For 9 crystals that contain tantalum, effective electron mass, minimum direct gap and formation energy were calculated with PBEsol, using VASP 6.6.1. The results are collected below.

| crystal | electron mass (mₑ) | minimum direct gap (eV) | formation energy (eV/atom) |
|---|---|---|---|
| CsLiTa2O6 (Fm-3m) | 0.4 | 2.04 | -2.55 |
| Sr3Ta2O8 (R-3m) | 0.4 | 4.12 | -3.02 |
| KLaTaBiO6 (P4mm) | 0.4 | 1.51 | -2.53 |
| TaNbH2O6 (R3) | 0.6 | 2.79 | -2.07 |
| TaNbSe5 (Pmm2) | 0.7 | 0.68 | -0.38 |
| Ba3CaTa2O9 (P6_3/mmc) | 0.9 | 3.65 | -3.13 |
| YTaO4 (Pmn2_1) | 1.0 | 4.52 | -3.18 |
| TaV2BiO10 (P4) | 1.1 | 1.03 | -2.08 |
| TaAlO4 (C2/m) | 1.2 | 4.43 | -3.03 |

A higher formation energy tends to come with a smaller minimum direct gap. Compare TaNbH2O6 and KLaTaBiO6. With -2.07 eV/atom, the formation energy of TaNbH2O6 is higher than the -2.53 eV/atom of KLaTaBiO6, yet its minimum direct gap, 2.79 eV, is larger than 1.51 eV.